## Young's modulus, maximum zone-centre phonon frequency without LO shift and bulk modulus of crystals that contain tellurium

The following table contains Young's modulus, maximum zone-centre phonon frequency without LO shift and bulk modulus for 15 crystals that contain tellurium. The values were calculated with MACE at the MACE-MPA-0+D3(BJ) level.

| crystal | structure | Young's modulus (GPa) | max. phonon at Γ, no LO shift (cm⁻¹) | bulk modulus (GPa) |
|---|---|---|---|---|
| ZrTeO4 | Cmmm | 153.51 | 637 | 173 |
| Sb2Te2S | R3m | 50.62 | 221 | 47 |
| Al2CdTe4 | spinel | 44.78 | 304 | 53 |
| Mg2SnTe3 | Immm | 66.12 | 199 | 46 |
| Zn4CdTeSe4 | Imm2 | 51.21 | 231 | 57 |
| GaInTe2 | R3m | 40.86 | 232 | 27 |
| W3MoTe3Se5 | Pm | 85.55 | 311 | 64 |
| Zn3Hg3Te5Se | P3m1 | 40.63 | 180 | 47 |
| Bi4Sb2Te9 | C2/m | 46.98 | 165 | 39 |
| CdTe | wurtzite | 28.24 | 142 | 38 |
| Ga3Te2Se | Cm | 35.98 | 253 | 25 |
| Al2TeO6 | P-42_1m | 252.16 | 806 | 197 |
| BiSbTe2Se | P2_1/m | 45.32 | 174 | 34 |
| Sb2Te3 | Pnma | 24.78 | 157 | 24 |
| Al2TeO6 | Cmmm | 287.37 | 788 | 204 |

Of all entries, the maximum zone-centre phonon frequency without LO shift is highest for Al2TeO6 (P-42_1m) (806 cm⁻¹) and lowest for CdTe (142 cm⁻¹). Crystals with a higher maximum zone-centre phonon frequency without LO shift tend to have a higher bulk modulus as well. An exception is formed by Ga3Te2Se and Zn3Hg3Te5Se: the maximum zone-centre phonon frequency without LO shift of Ga3Te2Se (253 cm⁻¹) is higher than that of Zn3Hg3Te5Se (180 cm⁻¹), yet its bulk modulus (25 GPa) is lower than that of Zn3Hg3Te5Se (47 GPa). When the 3 crystals that contain oxygen are taken separately, their mean maximum zone-centre phonon frequency without LO shift is 744 cm⁻¹, against 214 cm⁻¹ for all others.